# Point defects in crystals that contain platinum and their calculated distance to the site's neighbours and change in volume per atom

The distance to the site's neighbours and change in volume per atom given here for 10 point defects in crystals that contain platinum were obtained by calculation, with PET-OMat-S as the method and UPET as the code.

| crystal | crystal structure | defect | mean distance to neighbours (Å) | change in volume (%) |
|---|---|---|---|---|
| Al4Cu2PtRu | Cmm2 | 25% Fe | 2.6985 | -1.8 |
| Al3NiPt | P3m1 | Co-doped, cell of 30 atoms | 2.5681 | -1.4 |
| Ni3Pt | Cu3Au type | Zn-doped, cell of 32 atoms | 2.5539 | -0.8 |
| LiCdPt6 | P4/mmm | Ag-doped, cell of 32 atoms | 2.8324 | -0.4 |
| MnPt7 | Fm-3m | Fe-doped, cell of 32 atoms | 2.7778 | -0.2 |
| TiPt6Si2 | P-6 | Zn-doped, cell of 27 atoms | 2.6911 | 0.4 |
| Pt2Si | I4/mmm | Ga-doped, cell of 24 atoms | 2.5457 | 0.6 |
| VPt3 | Cu3Au type | 25% Ti | 2.7804 | 0.7 |
| PtS | P4_2/mmc | In-doped, cell of 32 atoms | 2.5814 | 1.7 |
| FeNi2Pt | Cmmm | 25% Pd | 2.6448 | 5.0 |

The change in volume per atom gives little indication of the distance to the site's neighbours here, since the two do not follow each other in any clear way. Averaged over the 3 crystals that contain nickel, the distance to the site's neighbours is 2.5889 Å. For the rest of the table the mean is 2.7010 Å.